The lattice parameter a, bulk modulus and elastic constant C11 of crystals of space group R3 that contain oxygen

This section records the lattice parameter a, bulk modulus and elastic constant C11 calculated for 17 crystals of space group R3 that contain oxygen. All values came from SevenNet-l3i5 calculations carried out in SevenNet 0.13.0.

\begin{tabular}{lrrr}
\hline
crystal & a (Å) & bulk modulus (GPa) & C11 (GPa) \\
\hline
Cd2GeSnO6 & 5.485 & 152 & 293.2 \\
ScAlGa2O6 & 5.078 & 192 & 337.3 \\
Ca2MgZn3O6 & 6.022 & 98 & 135.9 \\
Mg2HfGeO6 & 5.190 & 147 & 290.0 \\
HfZn2GeO6 & 5.204 & 190 & 330.9 \\
ScGaBi2O6 & 5.666 & 102 & 202.4 \\
AlIn3O6 & 5.388 & 164 & 294.1 \\
LuGaIn2O6 & 5.456 & 164 & 275.6 \\
TiAlGa2O6 & 5.035 & 207 & 349.8 \\
CoNi2WO6 & 5.179 & 137 & 240.9 \\
CaZnSn2O6 & 5.482 & 110 & 233.1 \\
ScFeBi2O6 & 5.701 & 104 & 200.8 \\
LiTa2AgO6 & 5.426 & 106 & 183.4 \\
Y3Al4GaO12 & 5.224 & 161 & 334.5 \\
ZnCdSn2O6 & 5.477 & 130 & 244.2 \\
ScTi2BiO6 & 5.454 & 143 & 225.4 \\
ZnCuSi2O6 & 4.780 & 177 & 337.8 \\
\hline
\end{tabular}

The highest elastic constant C11 in the table was that of TiAlGa2O6 (349.8 GPa), and the lowest was that of Ca2MgZn3O6 (135.9 GPa). The table showed a tendency for the elastic constant C11 to be higher in crystals where the bulk modulus was higher. Compared with Cd2GeSnO6, LuGaIn2O6 had a higher bulk modulus, 164 GPa against 152 GPa, and yet a lower elastic constant C11, 275.6 GPa against 293.2 GPa, contrary to the tendency. In the comparison of LiTa2AgO6 with ScGaBi2O6, the tendency did not hold either. LiTa2AgO6 reached the higher bulk modulus of the two (106 GPa versus 102 GPa), yet its elastic constant C11 (183.4 GPa) was lower than that of ScGaBi2O6 (202.4 GPa). Splitting the table gave a mean elastic constant C11 of 328.9 GPa for the 4 crystals that contain aluminium and of 245.7 GPa for the others.